Results for crystals that contain indium: density of states near the Fermi level, density and volume per atom

The table below gives the density of states near the Fermi level, density and volume per atom of 11 crystals that contain indium, as calculated with r2SCAN+D3(BJ) in VASP 6.6.1.

| crystal | structure | DOS within 0.2 eV of the Fermi level (states/eV per atom) | density (g/cm³) | volume per atom (Å³) |
|---|---|---|---|---|
| InBi2 | P6/mmm | 0.49 | 9.650 | 30.56 |
| In2BiAs | P4mm | 0.22 | 7.726 | 27.59 |
| InAuSb2 | P3m1 | 0.52 | 7.408 | 31.12 |
| GaInTe2 | P4/mmm | 0.42 | 6.668 | 27.38 |
| InB2SbN2 | P3m1 | 0.12 | 6.574 | 12.05 |
| In2O | Pn-3m | 0.44 | 6.490 | 20.95 |
| SrIn4 | I4/mmm | 0.21 | 6.347 | 28.62 |
| In2PTe | Imma | 0.19 | 6.007 | 26.83 |
| AlIn4As3N2 | R3m | 0.13 | 5.717 | 21.46 |
| In2Se3 | R3m | 0.58 | 5.629 | 27.52 |
| InBP2 | P3m1 | 0.05 | 4.353 | 17.89 |

- A tendency can be seen for the density of states near the Fermi level to be higher where the volume per atom is larger.
- An exception is seen with SrIn4 and In2O: SrIn4 has the larger volume per atom (28.62 Å³ against 20.95 Å³), yet its density of states near the Fermi level (0.21 states/eV per atom) is lower than that of In2O (0.44 states/eV per atom).
- The density of states near the Fermi level is highest for In2Se3 (0.58 states/eV per atom) and lowest for InBP2 (0.05 states/eV per atom).
- A clear difference in density of states near the Fermi level (0.22 states/eV per atom against 0.58 states/eV per atom) is found between In2BiAs and In2Se3, even though their volumes per atom (27.59 Å³ and 27.52 Å³) are close.